Listed here are 7 crystals of space group Fm-3m together with their minimum optical phonon frequency and density. All values were obtained from PBE+D3 calculations carried out in CP2K.

| crystal | min. optical phonon at Γ (cm⁻¹) | density (g/cm³) |
|---|---|---|
| Li3Au | 204.38 | 6.40 |
| Li3Sb | 186.87 | 3.56 |
| Li3Cd | 182.90 | 3.17 |
| Cs2LiInBr6 | 34.53 | 4.25 |
| Cs2InAuBr6 | 28.72 | 5.09 |
| Cs2InAgBr6 | 28.53 | 4.63 |
| Cs2SnI6 | 19.56 | 4.46 |

Values of the density extend from 6.40 g/cm³ in the case of Li3Au to 3.17 g/cm³ in the case of Li3Cd. The minimum optical phonon frequency and the density of these crystals show no evident connection.